Below are the defect formation energy and density of states near the Fermi level of 10 point defects in crystals that contain carbon. The calculations used PBE as implemented in GPAW 26.7.0.

<table>
<tr><th>crystal</th><th>crystal structure</th><th>defect</th><th>defect formation energy (eV)</th><th>DOS within 0.4 eV of the Fermi level (states/eV per atom)</th></tr>
<tr><td>TaC</td><td>P3m1</td><td>C vacancy (site 1 of 5), cell of 29 atoms</td><td>1.444</td><td>0.46</td></tr>
<tr><td>Ta2VC3</td><td>P-3m1</td><td>Ta-on-V antisite, cell of 24 atoms</td><td>-0.372</td><td>0.39</td></tr>
<tr><td>Ti2CN</td><td>R-3m</td><td>C-on-N antisite, cell of 28 atoms</td><td>1.642</td><td>0.30</td></tr>
<tr><td>CaAl2GeC</td><td>P3m1</td><td>Ge vacancy, cell of 29 atoms</td><td>1.007</td><td>0.27</td></tr>
<tr><td>Zr2Hf3C2N3</td><td>Cm</td><td>C vacancy (next to 5 Hf and 1 Zr), cell of 29 atoms</td><td>1.934</td><td>0.26</td></tr>
<tr><td>ZrTaC2</td><td>R-3m</td><td>Ta vacancy, cell of 27 atoms</td><td>6.391</td><td>0.26</td></tr>
<tr><td>W2Mo3C5</td><td>P-6m2</td><td>W vacancy, cell of 39 atoms</td><td>5.768</td><td>0.25</td></tr>
<tr><td>Si6SnC</td><td>R3m</td><td>Si vacancy (next to 3 Si and 1 Sn), cell of 31 atoms</td><td>1.152</td><td>0.24</td></tr>
<tr><td>Hf3TiC4</td><td>Cmmm</td><td>Hf-on-Ti antisite, cell of 32 atoms</td><td>-0.359</td><td>0.15</td></tr>
<tr><td>Si2Ge3C3</td><td>P3m1</td><td>Si vacancy (site 2 of 2), cell of 31 atoms</td><td>-0.185</td><td>0.14</td></tr>
</table>

The defect formation energy ranges from -0.372 eV for the Ta-on-V antisite in Ta2VC3 to 6.391 eV for the Ta vacancy in ZrTaC2. No clear trend links the defect formation energy to the density of states near the Fermi level across these crystals.

Only neutral defects are considered. Their energies assume that atoms are exchanged with the pure elements.